For 8 elemental crystals, the mean nearest-neighbour distance, Fermi velocity and density were calculated with PBE+SOC using VASP, and the results are given below.

<table>
<tr><th>crystal</th><th>mean nearest-neighbour distance (Å)</th><th>mean Fermi velocity (×10⁵ m/s)</th><th>density (g/cm³)</th></tr>
<tr><td>Y (hcp)</td><td>3.5346</td><td>2.578</td><td>4.5</td></tr>
<tr><td>Lu (hcp)</td><td>3.3950</td><td>2.823</td><td>10.0</td></tr>
<tr><td>Tc (hcp)</td><td>2.7059</td><td>4.901</td><td>11.4</td></tr>
<tr><td>Ta (bcc)</td><td>2.8739</td><td>5.710</td><td>16.4</td></tr>
<tr><td>W (bcc)</td><td>2.7620</td><td>7.667</td><td>18.8</td></tr>
<tr><td>Mo (bcc)</td><td>2.7399</td><td>7.753</td><td>10.1</td></tr>
<tr><td>Na (hcp)</td><td>3.7146</td><td>10.320</td><td>1.0</td></tr>
<tr><td>Bi (Pm-3m)</td><td>3.3032</td><td>11.526</td><td>9.6</td></tr>
</table>

In these results, density and Fermi velocity did not appear to be related in any clear way. The density of Lu (10.0 g/cm³) was close to that of Mo (10.1 g/cm³). Their Fermi velocity, however, was clearly different, at 2.823 ×10⁵ m/s and 7.753 ×10⁵ m/s.